Mean nearest-neighbour distance, density and minimum optical phonon frequency for a set of crystals that contain tungsten

This table gives the mean nearest-neighbour distance, density and minimum optical phonon frequency for 10 crystals that contain tungsten. The values come from calculations with PET-OMat-S, done in UPET.

```
crystal	mean nearest-neighbour distance (Å)	density (g/cm³)	min. optical phonon at Γ (cm⁻¹)
V3W (Fm-3m)	2.64	9.917	182
LaWAs3 (R-3c)	2.63	7.900	-79
HfWS4 (P-4m2)	2.47	7.172	-66
W2SiGe3 (Cm)	2.46	8.991	11
WMoN2 (Pnnm)	2.19	12.638	-80
ZrWO2 (P-6)	2.16	10.030	-117
TiWN (Cmmm)	2.02	11.011	-118
MgCu2WO6 (R3)	1.99	6.575	-101
NiCu2WO6 (R3)	1.98	7.183	-84
WMoO6 (P4cc)	1.84	5.537	-107
```

Crystals with a higher minimum optical phonon frequency mostly have a larger mean nearest-neighbour distance as well. There are exceptions. The tendency fails for NiCu2WO6 and ZrWO2. Of the two, NiCu2WO6 has the higher minimum optical phonon frequency, with -84 cm⁻¹ against -117 cm⁻¹. But the mean nearest-neighbour distance of NiCu2WO6 is smaller: 1.98 Å against 2.16 Å. W2SiGe3 is another exception. Its minimum optical phonon frequency is higher than that of LaWAs3, at 11 cm⁻¹ against -79 cm⁻¹. Yet its mean nearest-neighbour distance is smaller, at 2.46 Å against 2.63 Å. At the top of the range in minimum optical phonon frequency stands V3W, with 182 cm⁻¹. At the bottom stands TiWN, with -118 cm⁻¹.

A negative entry in the table marks an imaginary phonon frequency. It indicates that the structure is unstable in this form.